This table lists the formation energy, density and band gap of 20 crystals that contain aluminium. All values were calculated with LDA in VASP 6.6.1.

```
crystal               formation energy (eV/atom)  density (g/cm³)  band gap (eV)
Al3Ga5Sb4AsN3 (P3m1)                       -0.05              5.3           0.00
Ta3Al5W2 (P4/mmm)                          -0.08             11.2           0.00
AlCu6Pt (R-3m)                             -0.12             10.6           0.00
AlCu (CsCl type)                           -0.17              6.0           0.00
Al3Sb2As (I-4m2)                           -0.22              4.2           0.88
Al2In2SbAs3 (Pmm2)                         -0.25              5.0           0.44
Al3Ga5As5P3 (P3m1)                         -0.40              4.4           0.89
NbAlOs2 (Heusler)                          -0.42             14.2           0.00
AlIn5N6 (P31m)                             -0.44              6.7           0.38
Al3Ga3As2P4 (Pmm2)                         -0.46              3.8           1.18
AlGaNi12Si2 (I4/mmm)                       -0.48              8.6           0.00
Al4TeSe2S (P3m1)                           -0.62              3.6           0.60
Nb2Al3Pt (P6_3/mmc)                        -0.70              8.4           0.00
AlGaPN (P3m1)                              -0.71              4.0           0.00
GaAlN2 (R3m)                               -1.26              4.8           2.89
GaAlN2 (Pm)                                -1.27              4.8           3.10
MgAlGa3CdO8 (R3m)                          -2.47              5.7           2.72
LaMgAlO4 (I4mm)                            -2.85              5.2           2.57
Sc2AlGaO6 (P-6m2)                          -3.40              4.5           3.33
ScAlO3 (R32)                               -3.64              4.1           4.34
```

Across the table, a larger band gap tends to go with a lower formation energy. Al3Sb2As and Nb2Al3Pt go against this tendency. Al3Sb2As has the larger band gap of the two (0.88 eV against 0.00 eV), yet its formation energy (-0.22 eV/atom) is higher than that of Nb2Al3Pt (-0.70 eV/atom).

Al3Ga5As5P3 and AlGaPN also go against the tendency. The band gap of Al3Ga5As5P3 is 0.89 eV and that of AlGaPN is 0.00 eV, while their formation energies are -0.40 eV/atom and -0.71 eV/atom, so the formation energy of Al3Ga5As5P3 is higher. The mean band gap is 3.24 eV among the 4 crystals that contain oxygen and 0.65 eV among the others. Whether all of these crystals can be made is not something these calculations show. A few of them exist only on paper.